For 6 crystals that contain zirconium, the maximum zone-centre phonon frequency without LO shift, minimum optical phonon frequency and volume per atom were computed at the PBEsol level in VASP 6.6.1 and are listed here.

```
crystal	structure	max. phonon at Γ, no LO shift (cm⁻¹)	min. optical phonon at Γ (cm⁻¹)	volume per atom (Å³)
Zr3HfS8	P-4m2	372	-59.6	19.93
ZrS2	fluorite	262	154.3	19.76
ZrSeS	P2_13	285	-257.6	21.50
SrZrTiPbO6	Pmm2	786	27.0	13.33
SrCaZrTiO6	Pmm2	815	66.3	13.08
ZrHgCO	P3m1	620	-43.4	17.04
```

The volume per atom was largest for ZrSeS (21.50 Å³) and smallest for SrCaZrTiO6 (13.08 Å³). On the whole, the maximum zone-centre phonon frequency without LO shift tended to be lower where the volume per atom was larger. Comparing Zr3HfS8 with ZrS2 gave an exception. Zr3HfS8 had a larger volume per atom, 19.93 Å³ against 19.76 Å³, and still a maximum zone-centre phonon frequency without LO shift that was higher, 372 cm⁻¹ against 262 cm⁻¹. We split the table into the 3 crystals that contain sulfur and the rest. Their mean volumes per atom were 20.40 Å³ and 14.48 Å³. A negative entry in the phonon table marked an imaginary frequency, and such an entry showed that the structure was not stable in this form.